**Computed change in volume per atom and distance to the site's neighbours for point defects in crystals that contain zinc**

We calculated the change in volume per atom and distance to the site's neighbours of 10 point defects in crystals that contain zinc with TPSS in VASP. The results are collected in the table.

| crystal | crystal structure | defect | change in volume (%) | mean distance to neighbours (Å) |
|---|---|---|---|---|
| MgZn7O8 | P3m1 | In-doped, cell of 48 atoms | 1.692 | 2.1170 |
| ZnHg4Se5 | R3m | 25% Au | −3.661 | 2.5952 |
| ZnTe | wurtzite | 25% Ga, +1% biaxial strain in the (0001) plane | 2.438 | 2.7569 |
| Mg2Zn3O5 | R3m | F-doped, cell of 30 atoms | 1.994 | 2.1971 |
| MgZnO2 | C2/m | In-doped, cell of 36 atoms | 3.337 | 2.2094 |
| HgZnTe2 | R3m | 12.5% In | 0.805 | 2.8506 |
| K6ZnS4 | P6_3mc | 12.5% As | 2.303 | 2.5011 |
| ZnSe | I-4m2 | 25% In, −1% biaxial strain in the (001) plane | 8.591 | 2.7508 |
| ZnAl4Pd | R-3m | In-doped, cell of 24 atoms | 3.343 | 2.7690 |
| ZnSnAs2 | I-42d | 25% S | −2.337 | 2.5338 |

For these crystals, the change in volume per atom and the distance to the site's neighbours appear unrelated.